A table of density, electron–phonon coupling constant and basal-plane product of resistivity and mean free path for crystals that contain gold

Calculations with r2SCAN, carried out in the unnamed code, give the density, electron–phonon coupling constant and basal-plane product of resistivity and mean free path of the 9 crystals that contain gold listed below.

| crystal | structure | density (g/cm³) | electron–phonon coupling λ | basal-plane product of resistivity and mean free path (×10⁻¹⁶ Ω m²) |
|---|---|---|---|---|
| BaIn2AuGe | I4mm | 8.1 | 0.37 | 17.285 |
| AuPt3 | I4/mmm | 20.6 | 0.56 | 6.743 |
| Au3Pd | I4/mmm | 17.2 | 0.13 | 10.372 |
| TaAu3 | P4/mmm | 18.4 | 0.40 | 7.730 |
| InAuPdSn | P3m1 | 10.5 | 0.73 | 8.592 |
| InAuPd2 | P4/mmm | 13.1 | 0.14 | 28.271 |
| InAg2Au | P-6m2 | 11.6 | 0.35 | 11.049 |
| InNiAu2 | I-4m2 | 14.3 | 0.36 | 11.569 |
| BaAuSi2Ge | I4mm | 7.2 | 0.45 | 14.395 |

A tendency can be seen for the basal-plane product of resistivity and mean free path to be smaller in crystals whose density is higher. For InNiAu2 and InAuPdSn the tendency does not hold. With 14.3 g/cm³, the density of InNiAu2 is higher than the 10.5 g/cm³ of InAuPdSn, yet its basal-plane product of resistivity and mean free path, 11.569 ×10⁻¹⁶ Ω m², is larger than 8.592 ×10⁻¹⁶ Ω m². AuPt3 has the highest density in the table, 20.6 g/cm³, and BaAuSi2Ge the lowest density, 7.2 g/cm³.